Table of mean nearest-neighbour distance and band gap for crystals of space group C2

VASP 6.6.1 was used to calculate mean nearest-neighbour distance and band gap at the r2SCAN level for 12 crystals of space group C2, and the table reports the values obtained.

```
crystal	mean nearest-neighbour distance (Å)	band gap (eV)
Zr2Ti2Pt3Si5	2.496	0.0
HfTiSi3Ge	2.603	0.0
ZnCu3SiSn3P8	2.312	0.0
HfSnSe2S2	2.439	1.4
In2Ag2Te3S	2.632	0.6
Ta2AsPO10	1.697	4.2
HfNbN2	2.183	0.0
NaAl2Ag3B2S8	2.141	2.6
Ti3NbSi4Ge4	2.550	0.0
YScSi2O7	1.726	5.3
Ga2Au2TeS3	2.363	1.1
Mg3Zn3Al4N8	1.940	2.4
```

A larger band gap is mostly accompanied by a smaller mean nearest-neighbour distance. The tendency does not hold for HfSnSe2S2 compared with HfNbN2. Although the band gap of HfSnSe2S2 is larger (1.4 eV against 0.0 eV), its mean nearest-neighbour distance, 2.439 Å, is larger than the 2.183 Å of HfNbN2. Another exception occurs for In2Ag2Te3S relative to Zr2Ti2Pt3Si5. Band gap: 0.6 eV for In2Ag2Te3S, 0.0 eV for Zr2Ti2Pt3Si5, so the band gap of In2Ag2Te3S is larger. Mean nearest-neighbour distance: 2.632 Å for In2Ag2Te3S, 2.496 Å for Zr2Ti2Pt3Si5, so the mean nearest-neighbour distance of In2Ag2Te3S is larger. For the subset of 3 crystals that contain titanium, the average band gap is 0.0 eV. The complementary subset averages 2.0 eV.